Sheets that contain sulfur: electron affinity and band gap

Below are electron affinity and band gap of 11 sheets that contain sulfur. None of the values is measured. They were computed in VASP 6.6.1 with r2SCAN+rVV10. Before these calculations, each structure was relaxed with PBEsol.

\begin{tabular}{lrr}
\hline
crystal & electron affinity (eV) & band gap (eV) \\
\hline
ZrHf2Ti2S10 & 5.531 & 0.9 \\
CoPS4 & 4.896 & 1.1 \\
CrPS4 & 4.839 & 1.3 \\
Bi4Se3S3 & 3.638 & 1.3 \\
ZrS3 & 4.820 & 1.4 \\
TaReS4 & 4.444 & 1.4 \\
HfPtS4 & 4.852 & 1.5 \\
TaNbSe2S2I4 & 3.698 & 1.6 \\
SnS & 3.041 & 1.6 \\
InS & 3.625 & 2.4 \\
GaS & 3.709 & 2.9 \\
\hline
\end{tabular}

The electron affinity and the band gap tend to move in opposite directions. Crystals with a larger electron affinity mostly have a smaller band gap. HfPtS4 and Bi4Se3S3 form an exception. HfPtS4 has a larger electron affinity (4.852 eV against 3.638 eV). Its band gap is larger all the same (1.5 eV against 1.3 eV). Compare Bi4Se3S3 and InS. Their electron affinities are 3.638 eV and 3.625 eV, nearly equal. Their band gaps are 1.3 eV and 2.4 eV, clearly apart. The band gap spans from 0.9 eV for ZrHf2Ti2S10 to 2.9 eV for GaS.